### Nitrogen-doped crystals that contain boron: change in volume per atom, distance to the site's neighbours and substitution energy

Below are change in volume per atom, distance to the site's neighbours and substitution energy of 10 nitrogen-doped crystals that contain boron. All values come from MACE-MPA-0 calculations in MACE 0.3.16.

| crystal | crystal structure | defect | change in volume (%) | mean distance to neighbours (Å) | substitution energy (eV) |
|---|---|---|---|---|---|
| LiB2C4 | Cmmm | N-doped, cell of 28 atoms | -1.56 | 1.48 | -1.2 |
| ScB2 | P6/mmm | N-doped, cell of 24 atoms | -1.22 | 1.81 | 1.1 |
| HfB2 | P6/mmm | N-doped, +1.6% biaxial strain in the (0001) plane, cell of 24 atoms | -0.94 | 1.92 | 2.3 |
| VB2 | P6/mmm | N-doped, cell of 24 atoms | -0.81 | 1.70 | 1.8 |
| YB2 | P6/mmm | N-doped, −1% biaxial strain in the (0001) plane, cell of 24 atoms | -0.71 | 1.98 | 0.7 |
| Ti4Al2BC | P-3m1 | N-doped, cell of 32 atoms | -0.62 | 2.10 | -1.8 |
| MoB2 | P6_3/mmc | N-doped, cell of 48 atoms | -0.42 | 1.73 | 2.7 |
| YB2C2 | P4/mbm | N-doped, cell of 30 atoms | 0.23 | 1.59 | 3.1 |
| AlMoB | Cmcm | N-doped, cell of 30 atoms | 1.08 | 1.98 | 2.6 |
| LaBO3 | P2_1/m | N-doped, cell of 30 atoms | 1.56 | 1.43 | 4.7 |

The change in volume per atom and the substitution energy largely follow each other: a larger change in volume per atom usually comes with a higher substitution energy. N-doped Ti4Al2BC departs from this. Its change in volume per atom is larger than that of N-doped ScB2 (-0.62 % against -1.22 %), yet its substitution energy is lower (-1.8 eV against 1.1 eV). The change in volume per atom is larger for N-doped YB2 (-0.71 %) than for N-doped HfB2 (-0.94 %), but the substitution energy is lower for N-doped YB2 (0.7 eV) than for N-doped HfB2 (2.3 eV), so this pair is another exception. The highest substitution energy is found for N-doped LaBO3 and the lowest substitution energy for N-doped Ti4Al2BC, at 4.7 eV and -1.8 eV. Averaged over the 3 crystals that contain carbon, the substitution energy is 0.0 eV. For the rest it is 2.3 eV.

The defects are neutral, and their energies are for atoms exchanged with the pure elements.